## Calculated distance to the site's neighbours, change in volume per atom and density of states near the Fermi level for cadmium-doped crystals that contain cobalt

Below are 7 cadmium-doped crystals that contain cobalt. For each, the distance to the site's neighbours, change in volume per atom and density of states near the Fermi level were calculated with r2SCAN, using the unnamed plane-wave code.

\begin{tabular}{lrrrrr}
\hline
crystal & crystal structure & defect & mean distance to neighbours (Å) & change in volume (\%) & DOS within 0.4 eV of the Fermi level (states/eV per atom) \\
\hline
CoTe2 & Pnnm & Cd-doped, cell of 24 atoms & 2.8696 & 5.36 & 0.694 \\
Co & fcc & Cd-doped, cell of 27 atoms & 2.5817 & 2.72 & 0.693 \\
AlCo & CsCl type & Cd-doped, cell of 32 atoms & 2.5316 & 1.91 & 0.402 \\
AlFeCo2 & Heusler & Cd-doped, cell of 32 atoms & 2.5351 & 1.87 & 0.473 \\
GaFeCo2 & Heusler & Cd-doped, cell of 32 atoms & 2.5395 & 1.77 & 0.532 \\
AlCo2Si2 & P-3m1 & Cd-doped, cell of 45 atoms & 2.4624 & 1.43 & 0.353 \\
TiAlCo2 & Heusler & Cd-doped, cell of 32 atoms & 2.6021 & 1.24 & 0.404 \\
\hline
\end{tabular}

On the whole, the density of states near the Fermi level is higher where the distance to the site's neighbours is larger. This is a tendency, not a law. Compare Cd-doped TiAlCo2 and Cd-doped GaFeCo2. The distance to the site's neighbours of Cd-doped TiAlCo2 is larger, at 2.6021 Å against 2.5395 Å. Yet its density of states near the Fermi level is lower: 0.404 states/eV per atom against 0.532 states/eV per atom. Among these crystals, the distance to the site's neighbours of Cd-doped CoTe2 is largest, namely 2.8696 Å. That of Cd-doped AlCo2Si2 is smallest, namely 2.4624 Å. Of the crystals listed, 4 contain aluminium. Their mean distance to the site's neighbours is 2.5328 Å. The mean for the remainder is 2.6636 Å.